Here are the refractive index at 589 nm with excitons and exciton binding energy I got for 8 crystals of space group C2/m that contain oxygen. All values were calculated in VASP 6.6.1 with HSE06+BSE. I used structures that had been relaxed beforehand with HSE06.

<table>
<tr><th>crystal</th><th>refractive index at 589 nm, with excitons</th><th>binding energy of the lowest direct exciton (eV)</th></tr>
<tr><td>Sc2Sn2O7</td><td>2.0</td><td>0.5</td></tr>
<tr><td>SiO2</td><td>1.8</td><td>0.6</td></tr>
<tr><td>Nb2O5</td><td>2.2</td><td>1.0</td></tr>
<tr><td>Ca3V2O8</td><td>2.0</td><td>1.8</td></tr>
<tr><td>Ba2YTaO6</td><td>2.1</td><td>0.8</td></tr>
<tr><td>Ca3Nb2O8</td><td>2.0</td><td>1.2</td></tr>
<tr><td>NbAlO4</td><td>2.1</td><td>1.1</td></tr>
<tr><td>V2Zn2O7</td><td>2.2</td><td>1.2</td></tr>
</table>

Ca3V2O8 had the largest exciton binding energy in the table (1.8 eV), and Sc2Sn2O7 had the smallest exciton binding energy (0.5 eV). Across these crystals, knowing the refractive index at 589 nm with excitons told little about the exciton binding energy.